**Electron affinity, ionisation energy and minimum direct gap of films with (110) faces**

The table lists the electron affinity, ionisation energy and minimum direct gap of 6 films with (110) faces, calculated with revPBE in SIESTA. The calculations start from structures already relaxed with PBE.

```
crystal       crystal structure              film  electron affinity (eV)  ionisation energy (eV)  minimum direct gap (eV)
TaBiO4(110)            I4_1/amd             5.3 Å                   4.190                   7.228                    3.037
TiSiO4(110)              I4_1md             8.8 Å                   5.197                   7.458                    2.261
LaSO(110)                  Cmce            10.9 Å                   1.458                   3.350                    2.049
SiC(110)            zinc blende  10.8 Å, H-capped                   3.159                   5.036                    1.971
Ca3BN3(110)              P4/mmm             7.6 Å                   1.224                   2.403                    1.197
Sc4InN5(110)             I4/mmm             6.8 Å                   2.472                   3.509                    1.037
```

The minimum direct gap peaks at 3.037 eV for TaBiO4(110) and bottoms out at 1.037 eV for Sc4InN5(110). Crystals with a higher ionisation energy mostly have a larger minimum direct gap as well. TiSiO4(110) breaks the pattern relative to TaBiO4(110). Its ionisation energy is higher (7.458 eV against 7.228 eV), and still its minimum direct gap is smaller (2.261 eV against 3.037 eV). The 3 crystals that contain oxygen have a mean minimum direct gap of 2.449 eV, the others one of 1.402 eV.